# Crystals that contain oxygen and their minimum direct gaps

Table entries give the minimum direct gaps for 13 crystals that contain oxygen. These values come from LDA (VWN) calculations carried out in FLEUR. Before these calculations, all structures were relaxed with PBE. Unlike the other columns, the mean atomic mass comes from the formula alone.

```
crystal    structure  mean atomic mass (u)  minimum direct gap (eV)
Sr2ZrSnO6     P4/mmm                 48.12                      2.7
VGaO4           Cmmm                 30.78                      0.4
SnO2        I4_1/amd                 50.24                      1.5
LaCuSO        P4/nmm                 62.63                      1.6
InCuO2          R-3m                 52.59                      0.5
Sr2NbInO6      Fm-3m                 47.90                      3.6
SnO2          rutile                 50.24                      0.5
Cd2GeSnO6         R3                 51.22                      0.6
MgZnO2          Cmmm                 30.42                      1.9
ZrSiO4          Cmmm                 30.55                      1.3
ZrSO          P4/nmm                 46.43                      0.7
MoSnH2O6         R-3                 31.27                      1.9
TaNbO5            Pm                 50.55                      2.4
```

No clear trend connects the minimum direct gap with the mean atomic mass here. The minimum direct gap ranges from 0.4 eV for VGaO4 to 3.6 eV for Sr2NbInO6.